Table of formation energy and mean nearest-neighbour distance for crystals of space group R3m that contain tin

For 10 crystals of space group R3m that contain tin, the formation energy and mean nearest-neighbour distance were calculated with PET-OMAD-S using UPET, and the results are given in the following table.

```
crystal    formation energy (eV/atom)  mean nearest-neighbour distance (Å)
Ge3SnTe4                       -0.133                                2.871
SiGe6Sn3                        0.062                                2.515
Si3Ge2Sn3                       0.114                                2.515
GeSnPb3C3                       1.109                                2.313
SiGe5Sn2                        0.067                                2.498
Si5Ge2Sn                        0.074                                2.404
SiSn2C                          0.522                                2.147
CdSnAsN                         0.322                                2.321
ZnSnAsN                         0.148                                2.160
HgSnAsN                         0.429                                2.334
```

No crystal in the table exceeded GeSnPb3C3 in formation energy (1.109 eV/atom), and none fell below Ge3SnTe4 (-0.133 eV/atom). The formation energy and the mean nearest-neighbour distance generally moved in opposite directions: a higher formation energy mostly went with a smaller mean nearest-neighbour distance. This tendency did not hold for HgSnAsN and ZnSnAsN. Although HgSnAsN had the higher formation energy (0.429 eV/atom against 0.148 eV/atom), its mean nearest-neighbour distance of 2.334 Å was larger than the 2.160 Å of ZnSnAsN.

Not all of these crystals were necessarily accessible in practice. The calculations did not address this, and some structures were purely hypothetical.